The 13 crystals of space group Fmmm in the table were treated with PBE in Quantum ESPRESSO 7.5, and their density and mean nearest-neighbour distance are given as calculated. The column of mean atomic mass is fixed by the composition and does not depend on the calculations.

| crystal | density (g/cm³) | mean nearest-neighbour distance (Å) | mean atomic mass (u) |
|---|---|---|---|
| Si6GeSnO16 | 4.848 | 1.80 | 25.7 |
| FeMoB | 8.296 | 2.28 | 54.2 |
| ReWB | 17.536 | 2.37 | 127.0 |
| ScCoSn | 6.843 | 2.69 | 74.2 |
| Al | 2.409 | 2.69 | 27.0 |
| GeSn | 6.596 | 2.73 | 95.7 |
| W2Mo | 16.010 | 2.74 | 154.5 |
| W5Mo2 | 16.427 | 2.75 | 158.7 |
| TaW4 | 18.495 | 2.75 | 183.3 |
| Hf2Nb3 | 10.732 | 2.83 | 127.1 |
| TaNb4 | 10.120 | 2.86 | 110.5 |
| TaNb2 | 11.142 | 2.87 | 122.3 |
| Ca2ZnGe | 3.812 | 2.96 | 54.5 |

- Crystals with a higher density tend to have a higher mean atomic mass as well.
- The trend does not hold for FeMoB relative to GeSn. The density is higher for FeMoB (8.296 g/cm³) than for GeSn (6.596 g/cm³), while the mean atomic mass is lower for FeMoB (54.2 u) than for GeSn (95.7 u).
- The lower density of GeSn relative to FeMoB, despite its heavier atoms, follows from the space each atom occupies: the volume per atom is 24.1 Å³ for GeSn and 10.8 Å³ for FeMoB. As density is mean atomic mass divided by volume per atom, the larger volume decides the comparison.
- Splitting the table into the 4 crystals that contain tungsten and the rest gives a mean density of 17.117 g/cm³ for the first group and 7.200 g/cm³ for the second.
- No crystal in the table exceeds TaW4 in density, at 18.495 g/cm³, and none falls below Al, at 2.409 g/cm³.